Each row of the table is one of 6 crystals of space group P4/mmm, and the columns give its Fermi velocity and mean nearest-neighbour distance. The numbers were calculated in GPAW 26.7.0 with PBEsol.

| crystal | mean Fermi velocity (×10⁵ m/s) | mean nearest-neighbour distance (Å) |
|---|---|---|
| In2SbP | 7.604 | 2.8760 |
| Nb2AgRu | 3.976 | 2.7438 |
| GaAuRe2 | 4.682 | 2.6433 |
| CoRu2Mo | 4.027 | 2.6325 |
| NiPtRu2 | 3.019 | 2.6221 |
| Co2AgIr | 3.222 | 2.6165 |

Across the table, a larger mean nearest-neighbour distance tends to go with a higher Fermi velocity. Nb2AgRu and GaAuRe2 are an example where the tendency fails: the mean nearest-neighbour distance of Nb2AgRu is larger (2.7438 Å against 2.6433 Å), and still its Fermi velocity, 3.976 ×10⁵ m/s, is lower than the 4.682 ×10⁵ m/s found for GaAuRe2.